This screening covered 9 crystals that contain oxygen. Their elastic constant C12 and elastic constant C44 were computed with AM05+U in VASP and are collected in the table.

| crystal | structure | C12 (GPa) | C44 (GPa) |
|---|---|---|---|
| Sr3NiO4 | Pm-3m | 49 | 54.3 |
| ScGaCu2O4 | P-3m1 | 78 | 20.2 |
| GaInCu2O4 | P-3m1 | 84 | 19.6 |
| CaTiO3 | cubic perovskite | 94 | 96.5 |
| SrTiO3 | cubic perovskite | 96 | 110.8 |
| SnO2 | P4_2/mnm | 162 | 90.7 |
| GeO2 | P4_2/mnm | 181 | 140.5 |
| TiO2 | P4_2/mnm | 183 | 114.7 |
| SiO2 | P4_2/mnm | 192 | 242.3 |

The highest elastic constant C12 in the table, 192 GPa, is found for SiO2. At the other end, Sr3NiO4 has the lowest elastic constant C12, 49 GPa. On the whole, the higher the elastic constant C12, the higher the elastic constant C44. GaInCu2O4 goes against the trend when set beside Sr3NiO4. Its elastic constant C12 is higher, 84 GPa against 49 GPa, while its elastic constant C44 is lower, 19.6 GPa against 54.3 GPa. The elastic constant C12 drops steadily as we move down the group in SiO2 192 GPa, GeO2 181 GPa, SnO2 162 GPa.